Band gaps for crystals with the cubic perovskite structure

The unnamed code was used with PBE0 to calculate the band gaps of the 8 crystals with the cubic perovskite structure tabulated below. The mean atomic mass is not a calculated result. It follows directly from the chemical formula.

```
crystal  band gap (eV)  mean atomic mass (u)
RbZnF3            7.02                  41.6
KNiF3             6.03                  31.0
KCdF3             5.85                  41.7
CsPbF3            4.60                  79.4
CsPbCl3           3.25                  89.3
CsPbBr3           2.89                 116.0
CsSnBr3           1.53                  98.3
CsSnI3            1.24                 126.5
```

RbZnF3 has the largest band gap of all entries, at 7.02 eV. At the other end is CsSnI3, with 1.24 eV. In most cases, the entries with a larger band gap are those with a lower mean atomic mass. The trend does not hold for RbZnF3 and KNiF3. Although RbZnF3 has the larger band gap of the two (7.02 eV versus 6.03 eV), its mean atomic mass of 41.6 u is higher than that of KNiF3 (31.0 u).